Calculations with PET-OMAD-S in UPET provided the bulk modulus, volume per atom and minimum optical phonon frequency of the 10 crystals that contain boron collected in the following table.

| crystal | bulk modulus (GPa) | volume per atom (Å³) | min. optical phonon at Γ (cm⁻¹) |
|---|---|---|---|
| GaInB2N4 (R3m) | 214 | 9.43 | 86 |
| CoW2B2 (Immm) | 321 | 10.09 | 172 |
| YTaB4 (Pmmm) | 217 | 10.18 | 182 |
| Ti3SiB2 (P6_3/mmc) | 146 | 12.78 | 91 |
| ZrHf2BC2 (P3m1) | 202 | 12.90 | 119 |
| InB4P5 (Cm) | 133 | 13.59 | 80 |
| Sc6CdB2Sb (P4/mmm) | 78 | 19.56 | 76 |
| LuBS3 (R-3c) | 63 | 20.57 | 21 |
| Ga2BSbAs2 (I-4m2) | 74 | 21.00 | 63 |
| InBSb2 (R3m) | 56 | 25.15 | 44 |

Crystals with a higher minimum optical phonon frequency generally have a higher bulk modulus as well, although the relation is not strict. YTaB4 and CoW2B2 do not follow the tendency. The minimum optical phonon frequency is 182 cm⁻¹ for YTaB4 and 172 cm⁻¹ for CoW2B2, so higher for YTaB4, while the bulk modulus of YTaB4 (217 GPa) is lower than that of CoW2B2 (321 GPa). The minimum optical phonon frequency ranges from 21 cm⁻¹ for LuBS3 to 182 cm⁻¹ for YTaB4.